# Crystals that contain tungsten: Poisson's ratio and shear modulus

Calculations with PBE in the unnamed code gave the Poisson's ratio and shear modulus of 8 crystals that contain tungsten. The table below shows the results. The mean atomic mass comes from the formula alone, not from the calculations.

\begin{tabular}{lrrrr}
\hline
crystal & structure & Poisson's ratio & shear modulus (GPa) & mean atomic mass (u) \\
\hline
NbVW2 & P2/m & 0.3535 & 76.9 & 127.88 \\
VW2N3 & Amm2 & 0.2592 & 203.4 & 76.77 \\
WMo2O9 & Cmmm & 0.2376 & 105.7 & 43.31 \\
AlW3C2 & P6\_3/mmc & 0.3158 & 100.6 & 100.42 \\
TiWSi2 & P-6m2 & 0.2926 & 81.6 & 71.97 \\
NbVW2 & Cm & 0.3594 & 73.4 & 127.88 \\
Cr7W6 & R-3m & 0.3392 & 101.8 & 112.85 \\
CaWO4 & I4\_1/amd & 0.3429 & 24.7 & 47.99 \\
\hline
\end{tabular}

The table shows a tendency. The higher the Poisson's ratio, the lower the shear modulus, in most cases. Compare Cr7W6 and TiWSi2. The Poisson's ratio is 0.3392 for Cr7W6 and 0.2926 for TiWSi2. The shear modulus is 101.8 GPa for Cr7W6 and 81.6 GPa for TiWSi2. So Cr7W6 has the higher Poisson's ratio but the higher shear modulus. A similar Poisson's ratio does not mean a similar shear modulus. Cr7W6 and CaWO4 have a Poisson's ratio of 0.3392 and 0.3429, but a shear modulus of 101.8 GPa and 24.7 GPa. The Poisson's ratio of NbVW2 (Cm) is 0.3594. This is the highest value in the table. The Poisson's ratio of WMo2O9 is the lowest, at 0.2376.